Calculated density, mean nearest-neighbour distance and lattice parameter c of crystals of space group R3m that contain fluorine

For 6 crystals of space group R3m that contain fluorine, GPAW calculations at the PBE level give the density, mean nearest-neighbour distance and lattice parameter c shown below. The mean atomic mass is derived from the formula alone.

```
crystal	density (g/cm³)	mean atomic mass (u)	mean nearest-neighbour distance (Å)	c (Å)
Cs2Ga2Cl3F3	3.8	56.9	2.4617	17.02
Cs2GaTlCl3F3	4.4	70.3	2.6105	17.82
Cs2Tl2Cl3F3	4.8	83.8	2.6102	18.12
Cs2GaTlBr3F3	4.7	83.7	2.6724	18.34
Cs2GaTlI3F3	4.5	97.8	2.7900	18.73
BaCeO2F2	5.7	57.9	2.3534	20.81
```

A higher density tends to go with a larger lattice parameter c. Against this tendency, the density of Cs2Tl2Cl3F3 exceeds that of Cs2GaTlI3F3 (4.8 g/cm³ against 4.5 g/cm³), while its lattice parameter c is smaller: 18.12 Å against 18.73 Å.

Replacing one element by its heavier group neighbours raises the lattice parameter c each time: Cs2GaTlCl3F3 17.82 Å, Cs2GaTlBr3F3 18.34 Å, Cs2GaTlI3F3 18.73 Å. Mean lattice parameter c: 17.65 Å for the 3 crystals that contain chlorine, 19.29 Å for the rest. PBE usually gives volumes slightly larger than measured, and so densities slightly too low.